Computed longitudinal speed of sound and lattice parameter c of selected crystals of space group I-42d that contain tellurium

Listed below are the longitudinal speed of sound and lattice parameter c of 7 crystals of space group I-42d that contain tellurium. All values were calculated at the LDA level, with SIESTA used throughout.

```json
[
  {"crystal": "MgCdTe2", "longitudinal speed of sound (km/s)": 3.510, "c (Å)": 12.81},
  {"crystal": "AgInTe2", "longitudinal speed of sound (km/s)": 3.427, "c (Å)": 12.67},
  {"crystal": "TlCuTe2", "longitudinal speed of sound (km/s)": 3.161, "c (Å)": 12.54},
  {"crystal": "GaAuTe2", "longitudinal speed of sound (km/s)": 3.406, "c (Å)": 12.19},
  {"crystal": "AlAuTe2", "longitudinal speed of sound (km/s)": 3.564, "c (Å)": 12.17},
  {"crystal": "GaAgTe2", "longitudinal speed of sound (km/s)": 3.671, "c (Å)": 12.06},
  {"crystal": "AlAgTe2", "longitudinal speed of sound (km/s)": 3.853, "c (Å)": 12.03}
]
```

Where the lattice parameter c is larger, the longitudinal speed of sound is mostly lower. MgCdTe2 goes against this: its lattice parameter c is larger than that of TlCuTe2 (12.81 Å against 12.54 Å), yet its longitudinal speed of sound is higher (3.510 km/s against 3.161 km/s). The mean longitudinal speed of sound is 3.650 km/s for the 3 crystals that contain silver and 3.410 km/s for those that do not.